Crystals that contain phosphorus: formation energy and volume per atom

For 16 crystals that contain phosphorus, the formation energy and volume per atom were calculated with PET-OMat-S, using UPET, and the results are collected in the following table. Unlike the other columns, the mean atomic mass is not calculated but taken from the formula.

| crystal | formation energy (eV/atom) | volume per atom (Å³) | mean atomic mass (u) |
|---|---|---|---|
| BaPtP (P2_13) | -1.09 | 24.14 | 121.1 |
| Al4In4Bi4As3P (Imm2) | -0.09 | 30.82 | 103.7 |
| InSbAsP (Pmm2) | 0.02 | 24.71 | 85.6 |
| Ga2SbP (R3m) | -0.20 | 25.35 | 73.0 |
| Ti2AlPd2P (R3m) | -0.60 | 17.21 | 61.1 |
| ZnGeAsP (I2_12_12_1) | -0.18 | 21.96 | 61.0 |
| AlGaIn2P4 (R3m) | -0.35 | 23.57 | 56.3 |
| AlGa5P6 (Cm) | -0.45 | 20.90 | 46.8 |
| AlGa3AsPN2 (Cm) | -0.31 | 16.28 | 46.3 |
| Al2GaInP4 (P-4m2) | -0.47 | 22.14 | 45.3 |
| CaFe2P2 (I4/mmm) | -0.86 | 14.45 | 42.7 |
| Al8As5P3 (Pm) | -0.53 | 22.50 | 42.7 |
| FeNiP4 (P2/m) | -0.46 | 13.11 | 39.7 |
| AlGa2PN2 (P3m1) | -0.40 | 14.31 | 37.6 |
| Al3InP2N2 (Pm) | -0.59 | 16.25 | 35.7 |
| Mg2PCl (P-6m2) | -1.00 | 22.95 | 28.8 |

In general, a higher mean atomic mass goes together with a larger volume per atom. An exception is AlGa3AsPN2. Its mean atomic mass of 46.3 u exceeds the 28.8 u of Mg2PCl, but its volume per atom, 16.28 Å³, is smaller than that of Mg2PCl, 22.95 Å³. The largest volume per atom is found for Al4In4Bi4As3P and the smallest for FeNiP4. Averaged over the 3 crystals that contain nitrogen, the volume per atom is 15.61 Å³. For the remaining crystals the mean is 21.83 Å³.